Below, the table shows the degree of spin polarisation near the Fermi level, net spin moment per atom and density of states near the Fermi level of 13 crystals that contain vanadium, as we calculate them with optB88-vdW in VASP. For the geometry, we rely on a prior relaxation with PBEsol.

| crystal | degree of spin polarisation (%) | net moment per atom (μB) | DOS within 0.2 eV of the Fermi level (states/eV per atom) |
|---|---|---|---|
| Ta2VRu3Si3 (Amm2) | 2.3 | 0.043 | 0.758 |
| Zr2VRu3Si3 (Amm2) | 9.8 | 0.097 | 0.641 |
| Hf2VRu3Si3 (Amm2) | 10.9 | 0.101 | 0.626 |
| V2MnFe (P4/mmm) | 42.6 | 0.131 | 0.951 |
| SrVSb2 (I4/mmm) | 19.6 | 0.133 | 0.664 |
| VNF (Cmmm) | 55.7 | 0.213 | 0.372 |
| VSbO4 (I-4m2) | 68.3 | 0.312 | 0.339 |
| VMnB2 (Amm2) | 33.0 | 0.330 | 0.700 |
| VCo2 (Immm) | 34.3 | 0.351 | 1.452 |
| LaYV2O6 (P-3m1) | 63.7 | 0.358 | 0.457 |
| VAlN2 (P-4m2) | 50.7 | 0.454 | 0.616 |
| VAu2 (Immm) | 69.2 | 0.565 | 1.080 |
| SrVBi2 (I4/mmm) | 45.5 | 0.733 | 0.545 |

SrVBi2 has the largest net spin moment per atom in the table (0.733 μB), and Ta2VRu3Si3 has the smallest net spin moment per atom (0.043 μB). Most crystals follow one pattern here: the larger the net spin moment per atom, the higher the degree of spin polarisation near the Fermi level. The trend breaks for SrVBi2 and VSbO4. Although the net spin moment per atom of SrVBi2 is larger (0.733 μB, compared with 0.312 μB for VSbO4), the degree of spin polarisation near the Fermi level of SrVBi2 is lower (45.5 %, compared with 68.3 %).

The calculations leave open whether each crystal can be made. Some of them are known only on paper.